### The calculated band gap, elastic constant C12 and elastic constant C11 of a set of crystals of three elements

Here are 6 crystals of three elements, each with its band gap, elastic constant C12 and elastic constant C11 as calculated using LDA in SIESTA.

\begin{tabular}{lrrr}
\hline
crystal & band gap (eV) & C12 (GPa) & C11 (GPa) \\
\hline
CaPbSe2 (R-3m) & 1.4 & 29.90 & 97.44 \\
Pd2NCl (P-4m2) & 0.0 & 62.12 & 201.42 \\
AlBAs2 (P-4m2) & 0.7 & 26.10 & 191.63 \\
Al2NiCu (P4/mmm) & 0.0 & 146.82 & 229.59 \\
TiSnBr6 (Fm-3m) & 1.3 & 7.80 & 78.93 \\
AlAgGe (half-Heusler) & 0.0 & 80.13 & 85.26 \\
\hline
\end{tabular}

On the whole, crystals with a larger band gap have a lower elastic constant C12, though the rule is not strict. The comparison of CaPbSe2 with AlBAs2 goes against the trend. With 1.4 eV to 0.7 eV, CaPbSe2 has the larger band gap, but with 29.90 GPa to 26.10 GPa, its elastic constant C12 is the higher of the two. The 3 crystals that contain aluminium have a mean band gap of 0.2 eV, against 0.9 eV for the rest.